Calculated formation energies of crystals of three elements

Below are 16 crystals of three elements. Their formation energies come from r2SCAN+D3(BJ) calculations run in VASP. Unlike the other columns, the mean atomic mass comes from the formula, not from the calculations.

```
crystal               mean atomic mass (u)  formation energy (eV/atom)
H8C16O3 (P2_12_12_1)                  9.19                       −0.10
ScB7N8 (Imm2)                        14.54                       −0.82
ZnC2S4 (P2_1/c)                      31.09                       −0.04
Mg3AsP (Pmm2)                        35.76                       −0.72
NaGaS2 (P-6m2)                       39.21                       −0.34
WMo3S8 (Imm2)                        60.68                       −1.04
TiSnSe4 (P-3m1)                      80.41                       −0.84
ReWS4 (C2/m)                         83.05                       −0.69
Sb2TeS2 (I4_1md)                     87.05                       −0.11
AlIn7Se8 (Cm)                        91.41                       −0.68
Mo8TeSe3 (P3m1)                      94.34                        0.26
HfTeSe (P-3m1)                      128.35                       −1.27
Hf2TiTe6 (P-3m1)                    130.05                       −0.93
PtSnTe4 (P3m1)                      137.36                       −0.29
Pt3Te4Se2 (Cm)                      139.29                       −0.42
Pt8TeSe7 (R3m)                      140.06                       −0.33
```

Sorted by formation energy, the crystals show no clear pattern in their mean atomic masses. The formation energy is highest for Mo8TeSe3 (0.26 eV/atom) and lowest for HfTeSe (−1.27 eV/atom).